### Computed minimum direct gap and volume per atom of selected crystals of space group P4/mmm

The minimum direct gap and volume per atom given here for 10 crystals of space group P4/mmm are calculated values (PBE, Quantum ESPRESSO 7.5).

| crystal | minimum direct gap (eV) | volume per atom (Å³) |
|---|---|---|
| KLaHf2O6 | 3.7 | 14.03 |
| BaSc2HfO6 | 1.7 | 13.13 |
| SrCaZr2O6 | 3.6 | 14.34 |
| SrSc2HfO6 | 1.8 | 12.81 |
| CdPbCl4 | 2.4 | 26.55 |
| SrTi2SnO6 | 1.7 | 12.25 |
| GaAlN2 | 2.0 | 9.11 |
| CaSc2HfO6 | 1.8 | 12.60 |
| NaLiLa2Se4 | 0.7 | 27.53 |
| CaZrAl2O6 | 2.4 | 10.03 |

Sorting the crystals by minimum direct gap does not produce any clear ordering in volume per atom.